This table holds the density, formation energy and density of states near the Fermi level of 8 crystals that contain oxygen. The numbers come from PBEsol calculations run in the unnamed plane-wave code.

```
crystal,density (g/cm³),formation energy (eV/atom),DOS within 0.2 eV of the Fermi level (states/eV per atom)
LiOsPb2O6 (Fm-3m),9.706,-1.28,0.302
BaSrHfNbO6 (F-43m),7.197,-3.14,0.214
VSnO2 (R-3m),6.285,-1.69,0.966
ZrCdO3 (cubic perovskite),6.109,-2.15,0.235
GaCuO2 (R3m),5.791,-1.09,0.356
Sc6In2O (Fm-3m),4.891,-1.01,1.025
Sc6Ga2O (Fm-3m),4.353,-1.03,0.971
Sc6Al2O (Fm-3m),3.371,-0.95,0.943
```

As a rule, a higher formation energy comes with a higher density of states near the Fermi level. There may be exceptions. Compare GaCuO2 (formation energy -1.09 eV/atom, density of states near the Fermi level 0.356 states/eV per atom) with VSnO2 (formation energy -1.69 eV/atom, density of states near the Fermi level 0.966 states/eV per atom). GaCuO2 has the higher formation energy, yet the lower density of states near the Fermi level. 3 crystals in the table contain scandium. Their mean density of states near the Fermi level is 0.980 states/eV per atom. For the others, the mean is 0.415 states/eV per atom. In the series Sc6Al2O 0.943 states/eV per atom, Sc6Ga2O 0.971 states/eV per atom, Sc6In2O 1.025 states/eV per atom, one element is replaced by the next one down its group. Each time, the density of states near the Fermi level increases. The density of states near the Fermi level spans from 0.214 states/eV per atom for BaSrHfNbO6 to 1.025 states/eV per atom for Sc6In2O.